## Calculated maximum gap near the Fermi level and defect formation energy of nitrogen vacancies

Calculations with r2SCAN in VASP gave the maximum gap near the Fermi level and defect formation energy of 12 nitrogen vacancies. The table below shows the results.

| crystal | crystal structure | defect | max. gap near the Fermi level (eV) | defect formation energy (eV) |
|---|---|---|---|---|
| YScAlN3 | Cm | N vacancy (next to 3 Al, 2 Sc and 1 Y), cell of 23 atoms | 0.59 | 3.7 |
| Ga3In2N5 | R3m | N vacancy (site 2 of 5), cell of 29 atoms | 0.91 | 3.1 |
| Mg2AlIN2 | I-4m2 | N vacancy, cell of 29 atoms | 0.94 | 4.0 |
| MgSnN2 | R3m | N vacancy (next to 1 Mg and 3 Sn), cell of 27 atoms | 0.70 | 2.1 |
| Sr4MgZnN4 | Cmmm | N vacancy (next to 1 Mg), cell of 29 atoms | 0.94 | 1.8 |
| Si5Ge7N16 | P1 | N vacancy (site 10 of 16), cell of 27 atoms | 1.14 | 3.9 |
| Zr3Si3N8 | R3 | N vacancy (next to 3 Si), cell of 27 atoms | 1.25 | 5.1 |
| Ga2B3N5 | Cm | N vacancy (site 5 of 5), cell of 29 atoms | 1.39 | 4.8 |
| Sc5Al3N8 | P-6m2 | N vacancy (site 4 of 5), cell of 47 atoms | 1.30 | 4.0 |
| GaAlN2 | P3m1 | N vacancy (next to 1 Al and 3 Ga), cell of 31 atoms | 2.10 | 4.4 |
| Al2InN3 | Cmc2_1 | N vacancy (next to 3 Al and 1 In), cell of 23 atoms | 1.76 | 5.0 |
| Si3N4 | P6_3/m | N vacancy (site 2 of 2), cell of 27 atoms | 2.54 | 6.1 |

The maximum gap near the Fermi level of the N vacancy in Si3N4 is 2.54 eV. This is the largest value in the table. The maximum gap near the Fermi level of the N vacancy in YScAlN3 is the smallest, at 0.59 eV. Crystals with a higher defect formation energy mostly have a larger maximum gap near the Fermi level as well.

The tendency does not hold for the N vacancy in YScAlN3 and the N vacancy in Sr4MgZnN4. The defect formation energy of the N vacancy in YScAlN3 is higher: 3.7 eV against 1.8 eV. But its maximum gap near the Fermi level is smaller: 0.59 eV against 0.94 eV. Averaged over the 3 crystals that contain magnesium, the maximum gap near the Fermi level is 0.86 eV. Averaged over the others, it is 1.44 eV.

The defects are neutral. Their energies are for atoms exchanged with the pure elements.